### Formation energy, mean nearest-neighbour distance and density of crystals that contain germanium: calculated values

We calculated the formation energy, mean nearest-neighbour distance and density of 17 crystals that contain germanium using AM05 as implemented in VASP. The table below collects the values.

| crystal | formation energy (eV/atom) | mean nearest-neighbour distance (Å) | density (g/cm³) |
|---|---|---|---|
| Ge2Sn2Pb3C3 (R3m) | 0.962 | 2.390 | 7.870 |
| Ge2PbC (P-6m2) | 0.679 | 2.176 | 7.293 |
| Ge2Pb (P-6m2) | 0.254 | 2.572 | 6.749 |
| Ru2Os2GeSn3 (P1) | 0.100 | 2.558 | 12.885 |
| RhGe (zinc blende) | 0.077 | 2.355 | 7.247 |
| Si5Ge6Sn (C2) | 0.044 | 2.422 | 4.262 |
| GeSn (R-3m) | 0.024 | 2.568 | 5.483 |
| SiGe3 (P-3m1) | 0.015 | 2.407 | 4.641 |
| Ru3OsGeSn3 (P1) | -0.010 | 2.558 | 11.820 |
| CdGeAs2 (I-42d) | -0.067 | 2.502 | 5.498 |
| GeSb2S4 (I-4m2) | -0.127 | 2.687 | 4.673 |
| Ge2SeS (P4/mmm) | -0.183 | 2.730 | 5.226 |
| MnPdGe (P-62m) | -0.310 | 2.545 | 9.120 |
| IrRuSiGe (P4mm) | -0.397 | 2.532 | 12.301 |
| V2Mo2Si5Ge3 (Amm2) | -0.461 | 2.575 | 6.714 |
| LuAuGe (P6_3mc) | -0.797 | 2.707 | 12.656 |
| ThGeTe (I4/mmm) | -1.013 | 3.061 | 9.126 |

The mean nearest-neighbour distance and the formation energy tended to move in opposite directions in this table. One exception was Ge2Pb compared with CdGeAs2. Its mean nearest-neighbour distance was larger, at 2.572 Å versus 2.502 Å, but its formation energy, at 0.254 eV/atom, was higher than the -0.067 eV/atom of CdGeAs2.

No crystal in the table exceeded the mean nearest-neighbour distance of ThGeTe, which came to 3.061 Å, and none fell below the 2.176 Å of Ge2PbC. Ge2Sn2Pb3C3 and RhGe matched closely in mean nearest-neighbour distance, with 2.390 Å and 2.355 Å, while their formation energies of 0.962 eV/atom and 0.077 eV/atom were clearly apart.